**Calculated elastic constant C13, elastic constant C12 and minimum optical phonon frequency for crystals of four elements**

Here are calculated values for 16 crystals of four elements, covering elastic constant C13, elastic constant C12 and minimum optical phonon frequency, obtained with SevenNet-l3i5 using SevenNet 0.13.0.

```
crystal     structure  C13 (GPa)  C12 (GPa)  min. optical phonon at Γ (cm⁻¹)
Cd2GeSnO6          R3         96        139                            81.25
Ta3V3C2N           P3        199        215                           105.24
NbRuPb2O6      P4/mmm        104         97                           -82.59
KLi2AsO4        I-42m         32         42                           146.91
Zn4TeSeS2        P3m1         37         46                            31.03
HgSnPb4Se6      P-3m1         40         48                            20.31
Ti2NbCr2N5        R3m        220        246                            55.21
CoRuSi2Sb2        R3m        109        118                            75.69
Al3NiPtRh        P4mm        176        182                            55.68
CsLaSb2O7      P4/mmm         42         24                            42.92
KLaIrO4          I4mm         83         48                            59.81
AlGaCu2O4       P-3m1        106         80                            61.01
BeHg2Te2Se      I-4m2         38         26                            23.51
LiIn3P2Te2      P-4m2         20         16                            40.90
TiTa2Nb5C4       P3m1        147        116                            37.22
TaNbMo2P4        P3m1        175        134                            94.75
```

Of all the entries, Ti2NbCr2N5 shows the highest elastic constant C12 (246 GPa) and LiIn3P2Te2 the lowest (16 GPa). There is a general tendency for the elastic constant C12 to be higher where the elastic constant C13 is higher, with some exceptions.

This does not hold for CsLaSb2O7 and Zn4TeSeS2: the elastic constant C13 of CsLaSb2O7 is higher (42 GPa compared with 37 GPa), but its elastic constant C12 is lower, 24 GPa against 46 GPa. TiTa2Nb5C4 and Cd2GeSnO6 also go against the trend: TiTa2Nb5C4 has the higher elastic constant C13 (147 GPa against 96 GPa), yet its elastic constant C12 is lower, at 116 GPa compared with 139 GPa for Cd2GeSnO6. Averaged over the 3 entries that contain tellurium, the elastic constant C12 is 29 GPa, while the remaining crystals average 115 GPa.

In the phonon table, any negative frequency should be read as an imaginary one. An imaginary frequency means the structure is not stable in this form. These results do not show whether each crystal can be made in practice, and some of them exist only on paper.